The table below lists the work function and density of states near the Fermi level of 7 films with (11-20) faces, all calculated with WC in SIESTA 5.4.2. Before these calculations, all structures were relaxed with PBEsol.

| crystal | crystal structure | film | work function (eV) | DOS within 0.2 eV of the Fermi level (states/eV per atom) |
|---|---|---|---|---|
| V2PC(11-20) | P6_3/mmc | 7.6 Å | 4.236 | 0.830 |
| VN(11-20) | WC type | 5.4 Å | 3.844 | 0.758 |
| CoNiSi4(11-20) | R-3m | 3.8 Å | 4.584 | 0.487 |
| Zr2Ti2CN3(11-20) | R3m | 6.3 Å | 2.866 | 0.419 |
| AlAg(11-20) | R-3m | 10.2 Å | 4.122 | 0.378 |
| ZnCu6(11-20) | R-3m | 5.1 Å | 4.261 | 0.351 |
| MnZnO2(11-20) | P-6m2 | 7.1 Å | 3.189 | 0.135 |

The work function ranges from 2.866 eV for Zr2Ti2CN3(11-20) up to 4.584 eV for CoNiSi4(11-20). No evident connection between the density of states near the Fermi level and the work function emerges from these data.